Calculated electron affinity and ionisation energy of films with (010) faces

Here 11 films with (010) faces are set out with their electron affinity and ionisation energy. None of these figures is measured: each was computed with PBEsol+D3(BJ) in GPAW 26.7.0. The crystal structures had been relaxed beforehand with PBE.

```
crystal	crystal structure	film	electron affinity (eV)	ionisation energy (eV)
SnSiO4(010)	Cmmm	6.5 Å	6.04	7.57
LiInSe2(010)	Pna2_1	17.1 Å	4.39	6.04
MgZn3O4(010)	Amm2	7.9 Å	5.85	5.92
CuAgS2(010)	P2_1/c	7.0 Å	5.35	5.42
Cd2HgTe2Se(010)	Imm2	9.2 Å	4.36	5.29
GaInN2(010)	Pmc2_1	17.7 Å	4.79	5.21
AlIn2As2P(010)	Cm	6.3 Å	4.58	5.17
Al2InAs3(010)	Imm2	18.7 Å	4.35	5.13
AlGa2As3(010)	Imm2	12.2 Å	4.21	5.13
LiBC5(010)	Amm2	15.3 Å	5.00	5.02
Ge2Sn2C(010)	Cm	3.9 Å	3.94	4.50
```

Crystals with a larger electron affinity tend, on the whole, to have a higher ionisation energy as well. Compare LiBC5(010) with Cd2HgTe2Se(010): LiBC5(010) has the larger electron affinity, 5.00 eV as against 4.36 eV, and yet its ionisation energy (5.02 eV) is lower than that of Cd2HgTe2Se(010) (5.29 eV).

A further case runs against the trend. For CuAgS2(010) the electron affinity is 5.35 eV and for LiInSe2(010) it is 4.39 eV, so CuAgS2(010) has the larger electron affinity. Even so, the ionisation energy of CuAgS2(010), 5.42 eV, is lower than the 6.04 eV of LiInSe2(010). The largest electron affinity in the table belongs to SnSiO4(010), at 6.04 eV, and the smallest to Ge2Sn2C(010), at 3.94 eV.